**Computed density of states near the Fermi level, maximum atomic spin moment and mean nearest-neighbour distance of crystals that contain manganese**

The following table gives the density of states near the Fermi level, maximum atomic spin moment and mean nearest-neighbour distance for 11 crystals that contain manganese. These values come from PBE calculations carried out in VASP 6.6.1.

```json
[
  {"crystal": "NbVMn (Imma)", "DOS within 0.2 eV of the Fermi level (states/eV per atom)": 0.98, "max. spin moment of an atom (μB)": 0.87, "mean nearest-neighbour distance (Å)": 2.58},
  {"crystal": "Mn3Ni3Ge2 (R-3m)", "DOS within 0.2 eV of the Fermi level (states/eV per atom)": 0.90, "max. spin moment of an atom (μB)": 1.92, "mean nearest-neighbour distance (Å)": 2.46},
  {"crystal": "MnAlGe (P4/nmm)", "DOS within 0.2 eV of the Fermi level (states/eV per atom)": 0.50, "max. spin moment of an atom (μB)": 1.99, "mean nearest-neighbour distance (Å)": 2.54},
  {"crystal": "Mn6ZnGe (P4/mmm)", "DOS within 0.2 eV of the Fermi level (states/eV per atom)": 1.20, "max. spin moment of an atom (μB)": 2.04, "mean nearest-neighbour distance (Å)": 2.49},
  {"crystal": "Mn3Zn2Cr3C2 (P4mm)", "DOS within 0.2 eV of the Fermi level (states/eV per atom)": 0.98, "max. spin moment of an atom (μB)": 2.46, "mean nearest-neighbour distance (Å)": 2.09},
  {"crystal": "Mn3Zn2Al (P4/mmm)", "DOS within 0.2 eV of the Fermi level (states/eV per atom)": 0.72, "max. spin moment of an atom (μB)": 3.02, "mean nearest-neighbour distance (Å)": 2.63},
  {"crystal": "Mn6Cu2CO (P4/mmm)", "DOS within 0.2 eV of the Fermi level (states/eV per atom)": 0.63, "max. spin moment of an atom (μB)": 3.24, "mean nearest-neighbour distance (Å)": 2.11},
  {"crystal": "BaLaMn2Sb4 (I4mm)", "DOS within 0.2 eV of the Fermi level (states/eV per atom)": 0.56, "max. spin moment of an atom (μB)": 3.63, "mean nearest-neighbour distance (Å)": 3.01},
  {"crystal": "MnPd3 (I4/mmm)", "DOS within 0.2 eV of the Fermi level (states/eV per atom)": 0.87, "max. spin moment of an atom (μB)": 3.96, "mean nearest-neighbour distance (Å)": 2.77},
  {"crystal": "MnCu2SnSe4 (I-42m)", "DOS within 0.2 eV of the Fermi level (states/eV per atom)": 0.19, "max. spin moment of an atom (μB)": 4.12, "mean nearest-neighbour distance (Å)": 2.47},
  {"crystal": "MnZn2CdO4 (P3m1)", "DOS within 0.2 eV of the Fermi level (states/eV per atom)": 0.10, "max. spin moment of an atom (μB)": 4.29, "mean nearest-neighbour distance (Å)": 2.03}
]
```

Where the maximum atomic spin moment is larger, the density of states near the Fermi level is usually lower. MnPd3 departs from this trend. Its maximum atomic spin moment is larger than that of MnAlGe (3.96 μB against 1.99 μB), yet its density of states near the Fermi level is higher (0.87 states/eV per atom against 0.50 states/eV per atom).

MnZn2CdO4 has the largest maximum atomic spin moment in the table, and NbVMn has the smallest maximum atomic spin moment. Separating the 3 crystals that contain germanium from the rest gives a mean maximum atomic spin moment of 1.98 μB for this group and 3.20 μB for the remainder. Some of these crystals exist only on paper, and calculations of this kind cannot show whether all of them can be made.